Table of onset of strong absorption, effective electron mass and extinction coefficient at 193 nm for crystals that contain silver

This table gives onset of strong absorption, effective electron mass and extinction coefficient at 193 nm for 6 crystals that contain silver, all values calculated with r2SCAN in VASP.

| crystal | structure | onset of absorption above 10 per μm (eV) | electron mass (mₑ) | extinction coefficient at 193 nm |
|---|---|---|---|---|
| Mg2Ag4GeSnSe8 | C2 | 1.88 | 0.13 | 1.78 |
| InAgSe2 | I-42d | 1.98 | 0.06 | 2.01 |
| AlGaAg2Se4 | I-4 | 2.59 | 0.13 | 1.82 |
| MgAg2GeSe4 | I-4 | 1.94 | 0.13 | 1.79 |
| ScAg2AsS4 | P2/m | 1.62 | 0.20 | 1.72 |
| Sc2AlAg3O6 | C2/m | 3.23 | 0.56 | 0.99 |

Of the crystals listed, Sc2AlAg3O6 has the largest effective electron mass (0.56 mₑ) and InAgSe2 the smallest effective electron mass (0.06 mₑ). Effective electron mass and extinction coefficient at 193 nm tend to move in opposite directions, a larger effective electron mass mostly going with a lower extinction coefficient at 193 nm.